Using UPET 0.3.1, the transverse speed of sound, mean nearest-neighbour distance, elastic constant C44 and bulk modulus of 15 crystals of two elements were calculated with PET-OMAD-S. The results are set out in the table below.

```
crystal,structure,transverse speed of sound (km/s),mean nearest-neighbour distance (Å),C44 (GPa),bulk modulus (GPa)
IrRu2,CdI2 type,3.81,2.646,214,334.7
RhRe,P4/mmm,3.26,2.664,213,324.0
CO2,P4_32_12,6.59,1.373,198,132.7
HfN,NiAs type,3.29,2.248,139,248.3
NiMo3,Cu3Au type,2.44,2.707,138,255.8
Si5C3,P-43m,6.04,1.988,135,159.4
RuSi,P2_13,3.30,2.376,118,203.3
TiOs,CsCl type,2.94,2.651,113,233.9
CdIr4,R-3m,2.59,2.702,84,272.1
V2B,CdI2 type,3.14,2.090,50,190.9
CdCu5,P6/mmm,2.32,2.482,40,120.6
Li3Al2,R-3m,4.52,2.712,27,37.6
Ca2Bi,I4/mmm,2.18,3.232,20,32.2
K2Pt,antifluorite,1.79,3.239,12,9.8
SiPb2,fluorite,0.80,3.023,2,43.4
```

On the whole, the bulk modulus is higher where the elastic constant C44 is higher, though the tendency is not without exceptions. The tendency has exceptions. One is CO2, which has a higher elastic constant C44 than CdIr4 (198 GPa against 84 GPa) but a bulk modulus of 132.7 GPa, lower than the 272.1 GPa of CdIr4. The highest bulk modulus in the table belongs to IrRu2, at 334.7 GPa, and the lowest to K2Pt, at 9.8 GPa.